## A table of change in volume per atom, maximum gap near the Fermi level and distance to the site's neighbours for zinc-doped crystals that contain oxygen

This table lists the change in volume per atom, maximum gap near the Fermi level and distance to the site's neighbours of 10 zinc-doped crystals that contain oxygen. All values were calculated with r2SCAN in VASP.

```json
[
  {"crystal": "Cd2SnO4", "crystal structure": "Pbam", "defect": "Zn-doped, cell of 28 atoms", "change in volume (%)": -1.787, "max. gap near the Fermi level (eV)": 1.10, "mean distance to neighbours (Å)": 2.2388},
  {"crystal": "SnO2", "crystal structure": "P4_2/mnm", "defect": "Zn-doped, cell of 24 atoms", "change in volume (%)": -0.818, "max. gap near the Fermi level (eV)": 1.75, "mean distance to neighbours (Å)": 2.0471},
  {"crystal": "InCu7O4", "crystal structure": "C2/m", "defect": "Zn-doped, cell of 24 atoms", "change in volume (%)": -0.818, "max. gap near the Fermi level (eV)": 0.47, "mean distance to neighbours (Å)": 1.9446},
  {"crystal": "Ag2CO3", "crystal structure": "P2_1/m", "defect": "Zn-doped, cell of 36 atoms", "change in volume (%)": 0.034, "max. gap near the Fermi level (eV)": 0.66, "mean distance to neighbours (Å)": 2.0224},
  {"crystal": "MgO", "crystal structure": "rock salt", "defect": "Zn-doped, cell of 54 atoms", "change in volume (%)": 0.239, "max. gap near the Fermi level (eV)": 5.32, "mean distance to neighbours (Å)": 2.1271},
  {"crystal": "Cu2O", "crystal structure": "Pn-3m", "defect": "Zn-doped, cell of 24 atoms", "change in volume (%)": 1.260, "max. gap near the Fermi level (eV)": 0.46, "mean distance to neighbours (Å)": 1.9597},
  {"crystal": "LiGaO2", "crystal structure": "Pna2_1", "defect": "Zn-doped, cell of 32 atoms", "change in volume (%)": 2.476, "max. gap near the Fermi level (eV)": 3.44, "mean distance to neighbours (Å)": 2.0013},
  {"crystal": "Li3AlGa2O6", "crystal structure": "C2/m", "defect": "Zn-doped, cell of 48 atoms", "change in volume (%)": 2.776, "max. gap near the Fermi level (eV)": 4.58, "mean distance to neighbours (Å)": 2.1560},
  {"crystal": "AlBO3", "crystal structure": "R-3c", "defect": "Zn-doped, cell of 40 atoms", "change in volume (%)": 2.929, "max. gap near the Fermi level (eV)": 6.18, "mean distance to neighbours (Å)": 1.7775},
  {"crystal": "BeO", "crystal structure": "P4_2/mnm", "defect": "Zn-doped, cell of 32 atoms", "change in volume (%)": 4.148, "max. gap near the Fermi level (eV)": 6.71, "mean distance to neighbours (Å)": 1.8975}
]
```

- A rough rule holds in this set. A larger change in volume per atom tends to come with a larger maximum gap near the Fermi level. Treat it as a tendency only.
- Not every pair follows the trend. For Zn-doped Cu2O the change in volume per atom is 1.260 % and the maximum gap near the Fermi level is 0.46 eV. For Zn-doped SnO2 they are -0.818 % and 1.75 eV. So Zn-doped Cu2O has the larger change in volume per atom, but its maximum gap near the Fermi level is smaller.
- Start with the extremes. Zn-doped BeO has the largest change in volume per atom in the table, at 4.148 %. Zn-doped Cd2SnO4 has the smallest, at -1.787 %.